# Crystals of space group P2/m that contain gold, with calculated density and density of states near the Fermi level

Listed below are 8 crystals of space group P2/m that contain gold with their density and density of states near the Fermi level, as calculated with LDA in SIESTA 5.4.2.

| crystal | density (g/cm³) | DOS within 0.2 eV of the Fermi level (states/eV per atom) |
|---|---|---|
| AgAuPt2 | 18.7 | 0.472 |
| CuAu3Sn4 | 11.2 | 0.323 |
| AgAu3Sb | 13.7 | 0.339 |
| Au3PtSn4 | 12.2 | 0.344 |
| InAu3Sb | 13.0 | 0.360 |
| Au3SnSb | 12.5 | 0.318 |
| Au3PdSb | 14.5 | 0.408 |
| Al2CuAu | 9.0 | 0.303 |

The crystals with the higher density generally also had the higher density of states near the Fermi level. Compared with Au3PtSn4, AgAu3Sb had a higher density, 13.7 g/cm³ against 12.2 g/cm³, but a lower density of states near the Fermi level, 0.339 states/eV per atom against 0.344 states/eV per atom, contrary to the tendency. AgAuPt2 showed the highest density in the table (18.7 g/cm³), while the lowest density, 9.0 g/cm³, was found for Al2CuAu.

LDA usually gives volumes slightly smaller than measured ones, so the densities here were expected to be slightly too high.